Results for crystals of space group P-6m2: mean nearest-neighbour distance and density of states near the Fermi level

Below are calculated values of the mean nearest-neighbour distance and density of states near the Fermi level for 6 crystals of space group P-6m2. The method is LDA, and the program is SIESTA 5.4.2.

| crystal | mean nearest-neighbour distance (Å) | DOS within 0.2 eV of the Fermi level (states/eV per atom) |
|---|---|---|
| TaSbP2I2 | 2.77 | 0.431 |
| PtMoTe4 | 2.72 | 0.404 |
| Cu3Sn | 2.52 | 0.345 |
| ZnPbS2 | 2.65 | 0.113 |
| TaNb2N3 | 2.20 | 0.102 |
| Ta2VN3 | 2.14 | 0.092 |

Crystals with a higher density of states near the Fermi level mostly have a larger mean nearest-neighbour distance as well. There are exceptions. Compare Cu3Sn with ZnPbS2. The density of states near the Fermi level is higher for Cu3Sn (0.345 states/eV per atom) than for ZnPbS2 (0.113 states/eV per atom). Still, the mean nearest-neighbour distance of Cu3Sn is smaller, at 2.52 Å against 2.65 Å.